## Maximum zone-centre phonon frequency without LO shift, linear thermal expansion coefficient at 300 K and elastic constant C12 for a set of crystals that contain sulfur

The following 17 crystals that contain sulfur are listed with their maximum zone-centre phonon frequency without LO shift, linear thermal expansion coefficient at 300 K and elastic constant C12, as calculated with PET-OMAD-S in the program UPET. Calculations of this kind do not show whether all of these crystals can be made, and some of them exist only on paper.

| crystal | structure | max. phonon at Γ, no LO shift (cm⁻¹) | linear thermal expansion at 300 K (×10⁻⁶/K) | C12 (GPa) |
|---|---|---|---|---|
| K2S | antifluorite | 163.26 | 32.18 | 11 |
| SnPb2SeS2 | P-3m1 | 201.36 | 25.93 | 30 |
| CdPb3S4 | R-3m | 234.95 | 21.02 | 45 |
| MgPb2SeS2 | P-3m1 | 242.23 | 21.12 | 36 |
| CsYS2 | R-3m | 265.49 | 10.44 | 21 |
| NaYS2 | R-3m | 272.61 | 23.99 | 28 |
| TlCu2S2 | I4/mmm | 285.92 | 25.11 | 32 |
| BaCuSF | P4/nmm | 287.12 | 19.02 | 31 |
| Zn4Se3S | P-4m2 | 294.63 | 7.26 | 30 |
| MgCd2TeS2 | P3m1 | 297.46 | 5.00 | 40 |
| MgPb2S3 | P-3m1 | 298.73 | 21.44 | 37 |
| LuCuS2 | P3m1 | 324.71 | 7.60 | 55 |
| NiAsS | P2_13 | 325.15 | 9.96 | 67 |
| AgGaS2 | I-42d | 348.86 | 6.23 | 64 |
| Mg2HgS3 | P3m1 | 359.71 | 2.59 | 47 |
| BaS3 | P-42_1m | 460.27 | 21.85 | 38 |
| TiSO | P2_13 | 555.58 | 7.35 | 109 |

As a rule, the crystals with the higher maximum zone-centre phonon frequency without LO shift are also those whose elastic constant C12 is higher. Zn4Se3S and CdPb3S4 go against this tendency. The maximum zone-centre phonon frequency without LO shift of Zn4Se3S is higher (294.63 cm⁻¹ against 234.95 cm⁻¹), while its elastic constant C12 is lower: 30 GPa against 45 GPa. Of the crystals in the table, TiSO has the highest maximum zone-centre phonon frequency without LO shift at 555.58 cm⁻¹, and K2S has the lowest, at 163.26 cm⁻¹.